Crystals with the cubic perovskite structure: net spin moment per atom and lattice parameter a

Here we list 14 crystals with the cubic perovskite structure together with their net spin moment per atom and lattice parameter a. The values are results of PBEsol calculations that we run in VASP.

```
crystal  net moment per atom (μB)  a (Å)
KCrCl3                      0.800  4.872
YMnS3                       0.725  4.520
FePbO3                      0.683  3.823
NdIrO3                      0.636  3.950
BaMnO3                      0.600  3.899
KVF3                        0.600  4.109
LaCrO3                      0.598  3.847
YFeS3                       0.517  4.459
LaFeS3                      0.513  4.505
MgCrO3                      0.292  3.673
RuBiO3                      0.177  3.927
PrCrS3                      0.000  4.545
RbCoF3                      0.000  4.076
NaMnF3                      0.000  4.115
```

NdIrO3 and RuBiO3 have nearly the same lattice parameter a (3.950 Å and 3.927 Å), but clearly different net spin moments per atom (0.636 μB and 0.177 μB). Sorting by lattice parameter a does not bring the net spin moment per atom values into any clear order. For the 3 crystals that contain fluorine, the mean net spin moment per atom is 0.200 μB. For all others it is 0.504 μB.